**Electron affinity, band gap and ionisation energy across a set of films that contain silicon**

Using PBE in Quantum ESPRESSO, electron affinity, band gap and ionisation energy were calculated for 19 films that contain silicon, and the table gives the results.

| crystal | crystal structure | film | electron affinity (eV) | band gap (eV) | ionisation energy (eV) |
|---|---|---|---|---|---|
| ZrSiC2(11-20) | P6_3mc | 6.6 Å | 2.8 | 0.72 | 3.50 |
| Mg6SiGe2(100) | Immm | 9.1 Å | 3.5 | 0.35 | 3.82 |
| LaNbSi2O8(100) | I-4m2 | 6.9 Å | 4.6 | 2.48 | 7.12 |
| SiGe5(100) | I-4m2 | 8.1 Å, H-capped | 3.5 | 1.01 | 4.52 |
| Si3Sn(11-20) | R3m | 12.2 Å, H-capped | 3.6 | 0.91 | 4.55 |
| Si2Sn(100) | C2/m | 6.2 Å, H-capped | 3.8 | 1.09 | 4.84 |
| Si2Ge(100) | C2/m | 11.8 Å, H-capped | 3.6 | 1.01 | 4.59 |
| Si2SeO3(0001) | – | 7 Å, Se at the surface | 4.1 | 2.33 | 6.41 |
| ZnSiAsP(11-20) | – | 8 Å, As at the surface | 4.8 | 0.15 | 4.95 |
| Si4GeC3(010) | Cm | 6.4 Å | 4.2 | 0.65 | 4.88 |
| SnSiO4(100) | P2_1 | 9.3 Å | 5.6 | 2.51 | 8.11 |
| Cd2Si2As3P(11-20) | – | 8 Å, P at the surface | 4.6 | 0.40 | 4.98 |
| Al2Ga2SiO8(001) | C2/m | 7.5 Å | 5.1 | 1.56 | 6.64 |
| Si3C(11-20) | P3m1 | 3.4 Å | 4.4 | 0.17 | 4.60 |
| SiGe(010) | Pmm2 | 5.9 Å, H-capped | 3.2 | 1.57 | 4.76 |
| SiGe2Sn(11-20) | P3m1 | 4.2 Å, H-capped | 3.0 | 2.38 | 5.39 |
| Si5Se2S8(110) | – | 10 Å, Se at the surface | 4.2 | 2.10 | 6.33 |
| Si7Ge(010) | Cmm2 | 14.2 Å, H-capped | 3.9 | 0.50 | 4.45 |
| HfSiTe4(110) | Cmc2_1 | 7.6 Å | 4.3 | 0.45 | 4.70 |

On the whole, the crystals with a higher ionisation energy are also those with a larger electron affinity, with some exceptions. SiGe2Sn(11-20) runs against this: its ionisation energy is higher than that of Si3C(11-20) (5.39 eV against 4.60 eV), yet its electron affinity, 3.0 eV, is smaller than the 4.4 eV of Si3C(11-20). Of the crystals in the table, SnSiO4(100) has the highest ionisation energy, 8.11 eV, and ZrSiC2(11-20) the lowest ionisation energy, 3.50 eV.